### Calculated minimum optical phonon frequency and Young's modulus of crystals that contain germanium

Calculations with Tersoff in LAMMPS 22 Jul 2025 supply the minimum optical phonon frequency and Young's modulus of 11 crystals that contain germanium, and these values make up the table below. The mean atomic mass is given for reference. It is determined by the formula rather than by the calculations.

```
crystal          min. optical phonon at Γ (cm⁻¹)  Young's modulus (GPa)  mean atomic mass (u)
Si9Ge (R3m)                                 78.9                    133                 32.54
Si7Ge (P-43m)                              203.1                    134                 33.65
Si3Ge (P-4m2)                              208.8                    136                 39.22
Si9Ge5 (Cm)                                103.5                    137                 43.99
Si5Ge3 (Amm2)                              123.8                    106                 44.79
Si7Ge5 (P3m1)                               60.3                    137                 46.65
SiGe (Pmna)                                118.9                    137                 50.36
SiGe (wurtzite)                            126.1                    140                 50.36
Si5Ge7 (Cm)                                104.4                    138                 54.07
Si3Ge5 (P-43m)                             168.9                    140                 55.93
SiGe9 (R3m)                                 61.2                    139                 68.18
```

- Although the Young's modulus of SiGe (wurtzite), 140 GPa, is close to that of SiGe9, 139 GPa, their mean atomic masses differ clearly: 50.36 u against 68.18 u.
- In most cases, the crystals whose Young's modulus is higher are also those whose mean atomic mass is higher.
- One exception is Si7Ge. Its Young's modulus of 134 GPa exceeds the 106 GPa of Si5Ge3, while its mean atomic mass, at 33.65 u, is lower than that of Si5Ge3, at 44.79 u.